Crystals that contain iridium: calculated volume per atom and density

The volume per atom and density reported here for 16 crystals that contain iridium are calculated values. I obtained them with PET-OMat-S, as implemented in UPET, and list them in the table. Unlike the other columns, the mean atomic mass is not a result of the calculations but is fixed by the formula.

| crystal | structure | volume per atom (Å³) | density (g/cm³) | mean atomic mass (u) |
|---|---|---|---|---|
| Pt3Ir | P-6m2 | 15.42 | 20.9 | 194.4 |
| Ta3NbIr8 | P3m1 | 16.13 | 18.6 | 181.1 |
| Co3IrW2 | R-3m | 12.92 | 15.8 | 122.8 |
| Co2PtIr | C2/m | 13.31 | 15.8 | 126.3 |
| MnIr | C2/m | 13.50 | 15.2 | 123.6 |
| Ga4CoIr3 | Im-3m | 13.85 | 13.7 | 114.3 |
| CoCu4IrWMo | Amm2 | 13.19 | 12.4 | 98.1 |
| Al2Cu3Ir3 | R-3m | 13.87 | 12.3 | 102.7 |
| IrCo3C | Pm-3m | 10.79 | 11.7 | 76.2 |
| CoPt2IrSi4 | Pm | 14.26 | 11.0 | 94.2 |
| PdIrSi2 | Pmm2 | 14.09 | 10.5 | 88.7 |
| LiGa2Ir | Heusler | 14.21 | 9.9 | 84.7 |
| TbIrSi2 | Immm | 17.95 | 9.4 | 101.8 |
| Nb6AlIr | Pm-3 | 17.50 | 9.2 | 97.1 |
| Ni5Pt2IrSi8 | Pm | 13.27 | 8.6 | 68.8 |
| Al4CuIr | I422 | 15.49 | 6.5 | 60.6 |

I find the highest density for Pt3Ir (20.9 g/cm³) and the lowest density for Al4CuIr (6.5 g/cm³). As a rule, though not without exception, a crystal with a higher density also has a higher mean atomic mass here. This does not hold for IrCo3C and TbIrSi2. Although IrCo3C has the higher density (11.7 g/cm³ against 9.4 g/cm³), its mean atomic mass (76.2 u) is lower than that of TbIrSi2 (101.8 u). Despite its heavier atoms, TbIrSi2 has the lower density, because its atoms take up more room than those of IrCo3C (17.95 Å³ against 10.79 Å³ per atom). The comparison of PdIrSi2 with Nb6AlIr runs against the tendency too: the density is higher for PdIrSi2 (10.5 g/cm³) than for Nb6AlIr (9.2 g/cm³), but the mean atomic mass of PdIrSi2 (88.7 u) is lower than the 97.1 u I calculate for Nb6AlIr. Nb6AlIr has heavier atoms than PdIrSi2 and is nevertheless less dense. This is because each atom of Nb6AlIr occupies 17.50 Å³, compared with 14.09 Å³ in PdIrSi2, which more than offsets the higher mass.